### Crystals of space group Cc: mean nearest-neighbour distance, band gap and density

Here we have 12 crystals of space group Cc. For each one, the mean nearest-neighbour distance, band gap and density were calculated with PBEsol in GPAW.

| crystal | mean nearest-neighbour distance (Å) | band gap (eV) | density (g/cm³) |
|---|---|---|---|
| AlGa2Sb3 | 2.6485 | 0.533 | 5.123 |
| BiSbS3 | 2.5545 | 0.457 | 5.908 |
| Cu2SiSe3 | 2.3244 | 0.288 | 5.316 |
| BiSbSe3 | 2.7115 | 0.227 | 7.022 |
| GaAgTeSe | 2.5327 | 0.226 | 5.905 |
| Cu2GeTe3 | 2.5410 | 0.000 | 6.158 |
| SiGeSb2O | 2.0842 | 0.000 | 5.044 |
| SiC | 1.7510 | 0.000 | 3.076 |
| Cu2SnS3 | 2.2992 | 0.000 | 4.817 |
| Si3Ge | 2.3627 | 0.000 | 3.481 |
| TaNb3P4 | 2.5171 | 0.000 | 7.792 |
| BiSbTe3 | 2.9305 | 0.000 | 7.418 |

BiSbTe3 has the largest mean nearest-neighbour distance here, 2.9305 Å. SiC has the smallest, 1.7510 Å. The mean nearest-neighbour distance and the density tend to move together. A larger mean nearest-neighbour distance usually comes with a higher density. There can be exceptions. Compare AlGa2Sb3 with TaNb3P4. The mean nearest-neighbour distance is 2.6485 Å for AlGa2Sb3 and 2.5171 Å for TaNb3P4. The density is 5.123 g/cm³ for AlGa2Sb3 and 7.792 g/cm³ for TaNb3P4. So here the trend breaks, since the density of AlGa2Sb3 is lower. The mean nearest-neighbour distance of GaAgTeSe is 2.5327 Å. That of TaNb3P4 is 2.5171 Å, nearly the same. But their density values, 5.905 g/cm³ and 7.792 g/cm³, are clearly apart. Look at BiSbS3 2.5545 Å, BiSbSe3 2.7115 Å, BiSbTe3 2.9305 Å. Only one element changes, going down a group. The mean nearest-neighbour distance grows at every step.

With PBEsol, the calculated band gaps usually come out smaller than measured.